**Crystals of four elements compared by mean nearest-neighbour distance and density**

For 12 crystals of four elements, the mean nearest-neighbour distance and density given here were computed with MACE-MPA-0, using MACE.

| crystal | mean nearest-neighbour distance (Å) | density (g/cm³) |
|---|---|---|
| NdAl2BO6 (R32) | 1.71 | 5.03 |
| AlInCu2O4 (P-6m2) | 1.92 | 5.64 |
| Al2SnPbO6 (R3) | 1.99 | 6.95 |
| VInSnC (P3m1) | 2.14 | 6.24 |
| HfSnPb2O6 (Amm2) | 2.15 | 9.30 |
| ZrHfTi2N4 (Cm) | 2.16 | 8.04 |
| Zn2InPO2 (I4/mmm) | 2.21 | 5.70 |
| Mg2InCuSe4 (Cm) | 2.53 | 4.30 |
| Zr2HfGeSe8 (Pmm2) | 2.60 | 4.86 |
| WMoSi3Ge (P4mm) | 2.60 | 8.65 |
| Mg3ZnSe2S2 (I4/mmm) | 2.66 | 3.93 |
| Ge3PbTeSe3 (P4/mmm) | 2.95 | 6.30 |

The density and the mean nearest-neighbour distance show no clear relation in this table.